Longitudinal speed of sound, density of states near the Fermi level, elastic constant C12 and density of selected crystals that contain tin

Using SIESTA at the PBE level, the longitudinal speed of sound, density of states near the Fermi level, elastic constant C12 and density were obtained for 13 crystals that contain tin. They are listed below.

| crystal | longitudinal speed of sound (km/s) | DOS within 0.2 eV of the Fermi level (states/eV per atom) | C12 (GPa) | density (g/cm³) |
|---|---|---|---|---|
| Li2LaSn (Heusler) | 4.1 | 0.35 | 23.63 | 5.120 |
| LiMgSn (half-Heusler) | 3.7 | 0.45 | 23.95 | 3.654 |
| Mg2Sn (antifluorite) | 4.8 | 0.08 | 25.79 | 3.497 |
| Mg3Sn (Cu3Au type) | 4.8 | 0.40 | 27.38 | 3.488 |
| Sc3SnC (Pm-3m) | 6.7 | 0.50 | 41.35 | 4.716 |
| MgAuSn (half-Heusler) | 3.6 | 0.35 | 52.77 | 8.140 |
| Sc3SnN (Pm-3m) | 6.5 | 0.61 | 57.74 | 4.979 |
| LiMgPdSn (F-43m) | 4.5 | 0.28 | 63.37 | 6.075 |
| CuSnP2 (I-42d) | 4.6 | 0.53 | 65.97 | 4.601 |
| La2MgAu2Sn (P3m1) | 3.0 | 1.00 | 68.27 | 8.438 |
| CdCu2Sn (P-6m2) | 3.4 | 0.46 | 72.35 | 7.679 |
| NiCu2AuSn4 (P3m1) | 3.9 | 0.34 | 83.36 | 9.010 |
| Pt3Sn (Cu3Au type) | 4.0 | 0.30 | 162.14 | 17.279 |

The density and the elastic constant C12 tend to rise together. The tendency does not hold for Li2LaSn and Mg3Sn. Although Li2LaSn has the higher density of the two (5.120 g/cm³, 3.488 g/cm³), its elastic constant C12 of 23.63 GPa is lower than the 27.38 GPa of Mg3Sn. The extremes of elastic constant C12 are Pt3Sn with 162.14 GPa and Li2LaSn with 23.63 GPa. Bear in mind that some of these crystals exist only on paper, and calculations like these cannot tell whether all of them can be made.